We computed maximum gap near the Fermi level and maximum atomic spin moment with PBE in SIESTA for 10 point defects in crystals that contain potassium, and the table gives the results. Before these calculations, the crystal structures were relaxed with a different method, PBEsol.

```json
[
  {"crystal": "K3Ta2NbO9", "crystal structure": "P4/mmm", "defect": "F interstitial, cell of 31 atoms", "max. gap near the Fermi level (eV)": 1.227, "max. spin moment of an atom (μB)": 0.52},
  {"crystal": "KZn2BCl2O3", "crystal structure": "R32", "defect": "Se-doped, cell of 36 atoms", "max. gap near the Fermi level (eV)": 3.148, "max. spin moment of an atom (μB)": 0.83},
  {"crystal": "KFeSe2", "crystal structure": "C2/c", "defect": "Cd-doped, cell of 32 atoms", "max. gap near the Fermi level (eV)": 0.345, "max. spin moment of an atom (μB)": 3.00},
  {"crystal": "K3NaCr2O8", "crystal structure": "P-3m1", "defect": "12.5% Br", "max. gap near the Fermi level (eV)": 2.488, "max. spin moment of an atom (μB)": 0.86},
  {"crystal": "KMnF3", "crystal structure": "cubic perovskite", "defect": "Ni-doped, cell of 40 atoms", "max. gap near the Fermi level (eV)": 1.356, "max. spin moment of an atom (μB)": 4.47},
  {"crystal": "K2Na3F5", "crystal structure": "R-3m", "defect": "H interstitial, cell of 31 atoms", "max. gap near the Fermi level (eV)": 2.629, "max. spin moment of an atom (μB)": 0.57},
  {"crystal": "K3ZnH5", "crystal structure": "I4/mcm", "defect": "K vacancy (10-fold site), cell of 35 atoms", "max. gap near the Fermi level (eV)": 3.904, "max. spin moment of an atom (μB)": 0.14},
  {"crystal": "K4ZnP2", "crystal structure": "R-3m", "defect": "Si-doped, cell of 28 atoms", "max. gap near the Fermi level (eV)": 0.600, "max. spin moment of an atom (μB)": 0.57},
  {"crystal": "K2PtCl6", "crystal structure": "Fm-3m", "defect": "Cl vacancy, cell of 35 atoms", "max. gap near the Fermi level (eV)": 0.561, "max. spin moment of an atom (μB)": 0.52},
  {"crystal": "K4NiPtH4", "crystal structure": "P4/mmm", "defect": "K vacancy (5-fold site), cell of 29 atoms", "max. gap near the Fermi level (eV)": 0.276, "max. spin moment of an atom (μB)": 0.41}
]
```

At one end of the maximum atomic spin moment range we find Ni-doped KMnF3 with 4.47 μB, and at the other end the K vacancy in K3ZnH5 with 0.14 μB. Sorting the table by maximum gap near the Fermi level does not bring the maximum atomic spin moment into any clear order.